Crystals of space group Pnma compared by minimum direct gap and effective hole mass

We calculated the minimum direct gap and effective hole mass for 11 crystals of space group Pnma, using r2SCAN+rVV10 in VASP, and collected the results in the table that follows. The mean atomic mass column is different from the others, since it comes straight from the formula rather than from any calculation.

\begin{tabular}{lrrr}
\hline
crystal & minimum direct gap (eV) & hole mass (mₑ) & mean atomic mass (u) \\
\hline
BiSeI & 1.85 & 0.75 & 138 \\
AlGaO3 & 3.63 & 1.78 & 29 \\
MoS3 & 1.32 & 1.12 & 48 \\
BiIO & 2.44 & 0.79 & 117 \\
SnS & 1.28 & 0.38 & 75 \\
Sc2Se3 & 0.45 & 0.54 & 65 \\
BiSI & 2.09 & 0.97 & 123 \\
SnI2 & 2.18 & 1.16 & 124 \\
MoO3 & 3.13 & 1.63 & 36 \\
BiSBr & 2.33 & 1.09 & 107 \\
YGaO3 & 4.80 & 1.21 & 41 \\
\hline
\end{tabular}

The effective hole mass and the minimum direct gap go the same way on the whole, in that the larger the one, the larger the other, as a rule rather than without fail. Compare MoS3 with BiIO. The effective hole mass is larger for MoS3 (1.12 mₑ against 0.79 mₑ), but the minimum direct gap of MoS3 is smaller (1.32 eV against 2.44 eV).